**Calculated maximum shift of a host atom, defect formation energy and outward shift of the neighbours of silicon vacancies**

We ran PET-MAD-S 1.6 calculations in UPET for 8 silicon vacancies. The table gives the resulting maximum shift of a host atom, defect formation energy and outward shift of the neighbours for each of them.

| crystal | crystal structure | defect | max. shift of a host atom (Å) | defect formation energy (eV) | mean outward shift of neighbours (Å) |
|---|---|---|---|---|---|
| Si11Sn | Cm | Si vacancy (site 10 of 11), cell of 23 atoms | 1.6 | 2.671 | -0.4 |
| Si2Ge | P3m1 | Si vacancy (site 1 of 8), cell of 47 atoms | 0.3 | 2.921 | -0.3 |
| Si9Ge | R3m | Si vacancy (site 5 of 9), cell of 29 atoms | 0.4 | 3.833 | -0.2 |
| Ba3Si4 | P4_2/mnm | Si vacancy (8-fold site), cell of 27 atoms | 0.2 | 0.192 | -0.1 |
| Co3Ni2Si10 | R-3m | Si vacancy (site 1 of 5), cell of 44 atoms | 0.1 | 2.295 | -0.1 |
| Ti3Pd3Pt2Si8 | Pm | Si vacancy (next to 3 Pd, 2 Pt, 5 Si and 3 Ti), cell of 31 atoms | 0.3 | 0.634 | 0.0 |
| Pd6Si2Ge | P-6 | Si vacancy (site 2 of 2), cell of 26 atoms | 0.1 | 2.300 | 0.0 |
| TaWMoSi6 | Fmm2 | Si vacancy (next to 3 Mo, 5 Si, 1 Ta and 1 W), cell of 26 atoms | 0.1 | 2.137 | 0.0 |

As a rule, though not without exceptions, a crystal with a larger maximum shift of a host atom in this table has a smaller outward shift of the neighbours. An exception to this trend shows up with the Si vacancy in Ti3Pd3Pt2Si8 and the Si vacancy in Co3Ni2Si10. Although the Si vacancy in Ti3Pd3Pt2Si8 has the larger maximum shift of a host atom of the two (0.3 Å against 0.1 Å), its outward shift of the neighbours is larger, at 0.0 Å against -0.1 Å.

The defects are neutral, and their energies refer to atoms exchanged with the pure elements.